## Screening of crystals of two elements by effective electron masses

For this screening we calculated the effective electron masses of 10 crystals of two elements using PBEsol as implemented in GPAW 26.7.0, and the results are collected in the table. Before these calculations, all structures had been relaxed with PBE. One column, the mean atomic mass, is simply worked out from the formula rather than calculated.

\begin{tabular}{lrrr}
\hline
crystal & structure & mean atomic mass (u) & electron mass (mₑ) \\
\hline
MgTe & wurtzite & 75.95 & 0.165 \\
SnO2 & P3\_221 & 50.24 & 0.361 \\
SnO2 & rutile & 50.24 & 0.161 \\
Si7Sn & I-42m & 39.41 & 0.260 \\
Ge3N4 & P6\_3/m & 39.13 & 0.228 \\
GeO2 & rutile & 34.88 & 0.201 \\
Sc2O3 & R-3c & 27.58 & 1.684 \\
TiO2 & P3\_221 & 26.62 & 1.173 \\
Al2O3 & R-3c & 20.39 & 0.371 \\
Si3N4 & P6\_3/m & 20.04 & 0.497 \\
\hline
\end{tabular}

Among these crystals, Sc2O3 has the largest effective electron mass, at 1.684 mₑ, while SnO2 (rutile) has the smallest effective electron mass, at 0.161 mₑ. Sorting the table by effective electron mass shows that the mean atomic mass mostly goes the other way, so a larger effective electron mass tends to go with a lower mean atomic mass. An exception to this trend shows up with SnO2 (P3_221) and GeO2. Although SnO2 (P3_221) has the larger effective electron mass of the two (0.361 mₑ against 0.201 mₑ), its mean atomic mass is higher, at 50.24 u against 34.88 u.